**Crystals that contain oxygen: band gaps**

Calculated values of band gaps for 11 crystals that contain oxygen follow. Method: r2SCAN. Program: VASP. Geometries come from a prior relaxation with PBEsol. Unlike the other columns, the mean atomic mass comes from the formula alone.

| crystal | band gap (eV) | mean atomic mass (u) |
|---|---|---|
| Si3SnO8 (C2/m) | 4.15 | 28 |
| ZnSeO3 (Pnma) | 4.10 | 38 |
| Sc2GaInO6 (R3) | 3.99 | 37 |
| ZrTiO4 (I4_1/a) | 3.59 | 34 |
| Si2GeSnO8 (P3) | 3.55 | 31 |
| KLaSn2O6 (P4/mmm) | 2.26 | 51 |
| TaCrO4 (I4_1md) | 1.91 | 49 |
| SrHfPb2O6 (Fm-3m) | 0.00 | 78 |
| SrHf3O6 (P4/mmm) | 0.00 | 72 |
| Zr3O (P6_322) | 0.00 | 72 |
| Al2SnPbO6 (Fm-3m) | 0.00 | 48 |

A larger band gap tends to go with a lower mean atomic mass. ZnSeO3 and Si2GeSnO8 run against the tendency. ZnSeO3 has the larger band gap, 4.10 eV against 3.55 eV, yet the higher mean atomic mass, 38 u against 31 u. KLaSn2O6 is also an exception: its band gap is larger than that of Al2SnPbO6 (2.26 eV against 0.00 eV), yet its mean atomic mass, 51 u, is higher than the 48 u of Al2SnPbO6.